Below you will find density and volume per atom of 12 crystals of space group P6_3/mmc that contain oxygen. The numbers come from MACE-MPA-0 calculations run in MACE 0.3.16. The average atomic mass needs no calculation of this kind, since the formula fixes it.

```
crystal     density (g/cm³)  volume per atom (Å³)  mean atomic mass (u)
ScAlO3                  3.5                 11.31                 23.99
Mg4Ga2O7                3.8                 11.68                 26.82
InCoO3                  6.1                 12.15                 44.35
Zn4GaInO7               5.8                 12.35                 42.93
YTiO3                   4.8                 12.90                 36.95
YFeO3                   4.8                 13.22                 38.55
YScO3                   4.4                 13.86                 36.37
BaGeO3                  5.9                 14.51                 51.59
BaPdO3                  6.3                 15.42                 58.35
Ba3Nb2PbO9              6.0                 17.52                 63.27
GaPbO2                  6.6                 19.37                 77.23
LaAuO2                  7.8                 19.59                 91.97
```

In most cases a higher mean atomic mass goes along with a higher density. The trend breaks for BaGeO3 and InCoO3. With 51.59 u against 44.35 u, the mean atomic mass of BaGeO3 is higher, while its density of 5.9 g/cm³ is lower than the 6.1 g/cm³ of InCoO3. The relation we use is simple. Divide the mean atomic mass (in u) by the volume per atom (in Å³) and multiply by 1.6605, which gives the density in g/cm³.